Crystals of space group Pmm2 that contain phosphorus: formation energy and Debye temperature

This table holds calculated formation energy and Debye temperature for 10 crystals of space group Pmm2 that contain phosphorus. The method is PBEsol, the program VASP.

| crystal | formation energy (eV/atom) | elastic Debye temperature (K) |
|---|---|---|
| In4BiSbP2 | −0.039 | 203 |
| In4As3P | −0.192 | 247 |
| AlIn5As5P | −0.230 | 261 |
| Ga4Sb3P | −0.156 | 281 |
| AlIn5As2P4 | −0.245 | 295 |
| Al2In2SbAsP2 | −0.251 | 304 |
| AlInAsP | −0.340 | 329 |
| Al4Sb2AsP | −0.256 | 341 |
| Ga5InP6 | −0.358 | 404 |
| TaNbP2 | −1.063 | 503 |

As a rule, where the formation energy is higher, the Debye temperature is lower. Compare Ga4Sb3P with In4As3P: formation energy −0.156 eV/atom against −0.192 eV/atom, Debye temperature 281 K against 247 K. The formation energy of Ga4Sb3P is higher, and still its Debye temperature is higher.